# Results for crystals of space group Cmmm, volume per atom, density and net spin moment per atom

Calculated here with PBEsol in VASP 6.6.1: volume per atom, density and net spin moment per atom of 8 crystals of space group Cmmm, one row per crystal. The mean atomic mass is not a calculated result but follows directly from the formula.

| crystal | volume per atom (Å³) | density (g/cm³) | net moment per atom (μB) | mean atomic mass (u) |
|---|---|---|---|---|
| CoIr3 | 13.3 | 19.8 | 0.0 | 158.9 |
| TiNbV2O8 | 10.4 | 4.9 | 0.2 | 30.9 |
| Nb2Cr3WN6 | 9.6 | 8.8 | 0.5 | 50.8 |
| HfTi2VO8 | 10.7 | 5.9 | 0.1 | 37.8 |
| Fe3Ni2Pt | 11.7 | 11.4 | 1.6 | 80.0 |
| CrCoBr4 | 22.4 | 5.3 | 0.2 | 71.8 |
| MnNi5Pt2 | 11.9 | 12.9 | 0.9 | 92.3 |
| Fe3Ni | 10.9 | 8.6 | 1.9 | 56.6 |

Crystals with a higher density tend to have a higher mean atomic mass as well, though not in every case. Compared with CrCoBr4, Nb2Cr3WN6 has a higher density, 8.8 g/cm³ against 5.3 g/cm³, and nevertheless a lower mean atomic mass, 50.8 u against 71.8 u. Although the atoms of CrCoBr4 are heavier than those of Nb2Cr3WN6, CrCoBr4 is the less dense of the two. Its volume per atom of 22.4 Å³ against 9.6 Å³ accounts for this.